### Single layers: calculated band gap and electron affinity

This table summarises the band gap and electron affinity of 17 single layers. Each value comes from a PBE calculation run in GPAW 26.7.0 with local orbitals.

| crystal | band gap (eV) | electron affinity (eV) |
|---|---|---|
| CaBr2 | 5.00 | 2.6 |
| PbS | 1.46 | 2.7 |
| Pb2SO | 1.32 | 2.7 |
| InAgI2 | 2.20 | 3.2 |
| CdBr2 | 3.40 | 3.9 |
| Sb2Te3 | 0.79 | 4.0 |
| GeSnBi2Sb2Te8 | 0.65 | 4.0 |
| Sb2S3 | 1.29 | 4.2 |
| Sb2Se3 | 0.80 | 4.2 |
| GaAgBr4 | 1.42 | 4.6 |
| LiGaBr4 | 2.10 | 4.6 |
| Bi4Te2Se3S | 0.83 | 4.6 |
| BiSb3Se6 | 0.61 | 4.8 |
| Hf4Se7S | 0.56 | 5.0 |
| Zr4Se7S | 0.41 | 5.2 |
| ZrTi3S8 | 0.20 | 5.7 |
| ZrSnSe2S2 | 0.00 | 6.2 |

At 5.00 eV, the band gap of CaBr2 is the largest in the set. At the other end, ZrSnSe2S2 has a band gap of 0.00 eV. The band gap and the electron affinity broadly move in opposite directions: crystals with a larger band gap mostly show a smaller electron affinity. For GaAgBr4 and Sb2Te3 the pattern is reversed: GaAgBr4 has the larger band gap (1.42 eV vs 0.79 eV) but the larger electron affinity (4.6 eV vs 4.0 eV). The mean band gap is 2.98 eV among the 4 crystals that contain bromine and 0.86 eV among the rest.